## Crystals of space group F-43m compared by formation energy and volume per atom

For 6 crystals of space group F-43m, the formation energy and volume per atom were computed at the r2SCAN+D3(BJ) level with the unnamed plane-wave code. The table gives the results.

```
crystal,formation energy (eV/atom),volume per atom (Å³)
BaSrZrPdO6,-2.67,13.26
BaCaAlRuO6,-2.57,11.52
LiAgAuSn,-0.28,17.56
LiCdAuSn,-0.27,18.74
LiZnAuSn,-0.24,17.03
LiInAuSn,-0.20,19.97
```

The volume per atom and the formation energy tend to move together. Where the volume per atom is larger, the formation energy is mostly higher too. Compare BaSrZrPdO6 and BaCaAlRuO6: the volume per atom is 13.26 Å³ for BaSrZrPdO6 and 11.52 Å³ for BaCaAlRuO6, while the formation energy is -2.67 eV/atom and -2.57 eV/atom. Against the tendency, the formation energy of BaSrZrPdO6 is lower.